**Band gap, mean nearest-neighbour distance and density for a set of crystals of space group R3**

For 13 crystals of space group R3, we calculated the band gap, mean nearest-neighbour distance and density using vdW-DF-C09 as implemented in SIESTA 5.4.2, and the results are collected here. Mean atomic masses are taken from the chemical formulas rather than from the calculations.

| crystal | band gap (eV) | mean nearest-neighbour distance (Å) | mean atomic mass (u) | density (g/cm³) |
|---|---|---|---|---|
| Ir4Si3Ge | 0.0 | 2.49 | 115.7 | 14.0 |
| LiPb2BiO6 | 0.7 | 2.20 | 72.6 | 8.5 |
| Zn2HgO3 | 0.0 | 2.01 | 63.2 | 7.8 |
| Hf3Ge3N8 | 1.1 | 1.91 | 61.8 | 7.7 |
| ScAlBi2O6 | 1.7 | 2.05 | 58.6 | 7.4 |
| LaLuAl2O6 | 4.9 | 1.98 | 46.4 | 7.3 |
| Ga2InSb3 | 0.0 | 2.70 | 103.3 | 5.5 |
| Ga2InAs3 | 0.0 | 2.50 | 79.8 | 5.3 |
| V2CuHO6 | 0.5 | 1.68 | 26.2 | 4.8 |
| NaLiNb2O6 | 3.0 | 1.96 | 31.2 | 4.6 |
| Ga2InP3 | 0.8 | 2.41 | 57.9 | 4.3 |
| NaV2HO6 | 2.2 | 1.70 | 22.2 | 3.5 |
| KV2HO6 | 2.2 | 1.73 | 23.8 | 3.2 |

Crystals with a higher mean atomic mass tend to have a higher density as well. The trend does not hold for Ga2InSb3 and Zn2HgO3. Although Ga2InSb3 has the higher mean atomic mass (103.3 u versus 63.2 u), its density of 5.5 g/cm³ is lower than the 7.8 g/cm³ of Zn2HgO3.

What makes Ga2InSb3 less dense than Zn2HgO3, even with heavier atoms, is the volume per atom, 31.241 Å³ compared with 13.467 Å³. Down a single group of the periodic table, the density climbs step by step: Ga2InP3 4.3 g/cm³, Ga2InAs3 5.3 g/cm³, Ga2InSb3 5.5 g/cm³.